Crystals of space group R3m that contain phosphorus: static permittivity, lattice parameter a, effective hole mass and refractive index

Below are the static permittivity, lattice parameter a, effective hole mass and refractive index of 6 crystals of space group R3m that contain phosphorus. All values were calculated at the r2SCAN level with the unnamed code.

| crystal | static relative permittivity | a (Å) | hole mass (mₑ) | long-wavelength refractive index |
|---|---|---|---|---|
| Al3Ga2AsP4 | 10.5 | 3.896 | 0.3 | 2.89 |
| Al4GaAsP4 | 10.0 | 3.898 | 0.3 | 2.81 |
| AlGa3InP5 | 11.3 | 3.919 | 0.3 | 3.00 |
| Al2AsP | 9.9 | 3.943 | 0.3 | 2.79 |
| Al2GaIn2P5 | 11.1 | 3.988 | 0.3 | 2.93 |
| Al3In2AsP4 | 10.7 | 4.021 | 0.3 | 2.88 |

The refractive index and the static permittivity broadly rise together. Crystals with a higher refractive index mostly also have a higher static permittivity. Compare Al3Ga2AsP4 with Al3In2AsP4. The refractive index is 2.89 for Al3Ga2AsP4 and 2.88 for Al3In2AsP4, so it is higher for Al3Ga2AsP4, yet the static permittivity of Al3Ga2AsP4, 10.5, is lower than the 10.7 of Al3In2AsP4. Al2AsP shows the lowest refractive index (2.79), and AlGa3InP5 the highest (3.00). Of the crystals listed, 3 contain indium. Their mean refractive index is 2.94, while the others have a mean of 2.83.